## Single layers: maximum atomic spin moment and density of states near the Fermi level

SIESTA 5.4.2 calculations at the LDA level provide the maximum atomic spin moment and density of states near the Fermi level listed here for 8 single layers. The crystal structures had been relaxed with PBE+D3(BJ) before these calculations.

| crystal | max. spin moment of an atom (μB) | DOS within 0.2 eV of the Fermi level (states/eV per atom) |
|---|---|---|
| VSnSe2S2 | 0.8 | 0.5 |
| HfVS4 | 1.0 | 0.5 |
| VBrO | 1.9 | 0.9 |
| VMn2SbTe5 | 4.1 | 0.7 |
| Hf2VSe6 | 1.2 | 0.5 |
| NiPS3 | 0.0 | 0.6 |
| Hf2VSe2S4 | 1.1 | 0.5 |
| MgCuBr3Cl | 0.0 | 0.8 |

The 4 crystals that contain sulfur have a mean density of states near the Fermi level of 0.5 states/eV per atom, the others one of 0.7 states/eV per atom. No clear relation between maximum atomic spin moment and density of states near the Fermi level can be seen in this table.